Crystals that contain strontium and their band gap and longitudinal speed of sound

Listed here are 8 crystals that contain strontium together with their band gap and longitudinal speed of sound, each value having been calculated at the r2SCAN level in VASP.

```
crystal,band gap (eV),longitudinal speed of sound (km/s)
SrHg2 (P6/mmm),0.00,2.5
BaSrPb4 (P2/m),0.00,2.6
SrCd2Bi2 (P-3m1),0.00,2.8
SrIn2 (P6/mmm),0.00,3.0
SrTe (rock salt),2.15,3.7
Sr4H3F5 (P-43m),5.13,5.2
SrCaS2 (P4/mmm),2.85,5.9
Sr3MgO4 (Pm-3m),2.70,6.4
```

A larger band gap is usually accompanied by a higher longitudinal speed of sound in this table. Not every pair follows the trend. Sr4H3F5, whose band gap is larger than that of Sr3MgO4 (5.13 eV versus 2.70 eV), has a longitudinal speed of sound of 5.2 km/s, which is lower than the 6.4 km/s found for Sr3MgO4.